## Calculated longitudinal speed of sound and Poisson's ratio of crystals of space group P3m1

For 11 crystals of space group P3m1, we calculated the longitudinal speed of sound and Poisson's ratio with PET-OMAD-S as implemented in UPET 0.3.1.

| crystal | longitudinal speed of sound (km/s) | Poisson's ratio |
|---|---|---|
| InCuSe2 | 3.72 | 0.35 |
| AlIn3As4 | 4.18 | 0.30 |
| AlGaSbAs | 4.43 | 0.28 |
| HfMoSi | 4.53 | 0.38 |
| SrAlGeH | 4.91 | 0.20 |
| Y2GaN3 | 5.66 | 0.38 |
| TaNbN2 | 6.19 | 0.32 |
| Hf2VCN2 | 6.28 | 0.24 |
| Al3BAs2P2 | 6.63 | 0.28 |
| TaNbCN | 6.77 | 0.26 |
| VGaC2 | 6.77 | 0.37 |

The data give no clear sign that the Poisson's ratio depends on the longitudinal speed of sound. Despite a similar longitudinal speed of sound, 6.19 km/s for TaNbN2 and 6.28 km/s for Hf2VCN2, the two crystals differ clearly in Poisson's ratio: 0.32 against 0.24. Separating the 4 crystals that contain aluminium from the rest gives mean Poisson's ratio values of 0.27 and 0.33, respectively.